## Computed maximum atomic spin moments for a set of crystals that contain oxygen

For 11 crystals that contain oxygen, the maximum atomic spin moments listed here were calculated with RPBE, using VASP 6.6.1. Structural relaxation preceded these calculations and was done with PBE. The mean atomic mass is given by the chemical formula alone and was not calculated. Not all of these crystals are necessarily makeable, and calculations of this kind do not settle the question. Some exist only on paper.

```
crystal                    max. spin moment of an atom (μB)  mean atomic mass (u)
Ba2TiTaO6 (P4/mmm)                                     0.31                 59.95
BaSrRu2O6 (I-42m)                                      1.31                 52.31
LaFeO3 (cubic perovskite)                              2.81                 48.55
LaMnO3 (cubic perovskite)                              3.35                 48.37
SrRuO3 (I4/mcm)                                        1.36                 47.34
NaLaRu2O6 (I-42m)                                      1.28                 46.00
SrCaRu2O6 (I-42m)                                      1.36                 42.58
TiInO3 (R3c)                                           0.61                 42.14
SrVO3 (cubic perovskite)                               0.36                 37.31
Ti3InO6 (R3)                                           0.95                 35.44
MnGeO3 (R3c)                                           4.41                 35.11
```

Within this set, knowing the maximum atomic spin moment gives no clear indication of the mean atomic mass. At the top of the range in maximum atomic spin moment stands MnGeO3 with 4.41 μB, while Ba2TiTaO6, with 0.31 μB, sits at the bottom. Averaged over the 3 crystals that contain titanium, the maximum atomic spin moment comes to 0.62 μB, while the others average 2.03 μB.